## Calculated maximum atomic spin moment and band gap for crystals that contain oxygen

For 6 crystals that contain oxygen, the maximum atomic spin moment and band gap given below were obtained from PBE calculations performed in Quantum ESPRESSO 7.5. Geometries were taken from a prior relaxation with PBEsol. Mean atomic masses were determined from the formulas and are not computed results.

| crystal | structure | max. spin moment of an atom (μB) | mean atomic mass (u) | band gap (eV) |
|---|---|---|---|---|
| Sr2VO4 | I4/mmm | 0.60 | 41 | 0.00 |
| BaRu2PbO6 | P4_2/mcm | 0.83 | 64 | 0.00 |
| HfV2WO8 | Pmmm | 1.36 | 49 | 0.00 |
| Sr2NiTeO6 | I4/m | 1.53 | 46 | 0.30 |
| Ni2SiO4 | spinel | 1.57 | 30 | 0.88 |
| TiMnNi2O6 | R3 | 2.12 | 32 | 0.78 |

Averaged over the 3 crystals that contain nickel, the band gap is 0.65 eV. For the remaining crystals, the mean is 0.00 eV. The data show a tendency for the band gap to be larger in crystals whose maximum atomic spin moment is larger. TiMnNi2O6 and Ni2SiO4 depart from this tendency. TiMnNi2O6 has the larger maximum atomic spin moment (2.12 μB against 1.57 μB), yet its band gap (0.78 eV) is smaller than that of Ni2SiO4 (0.88 eV).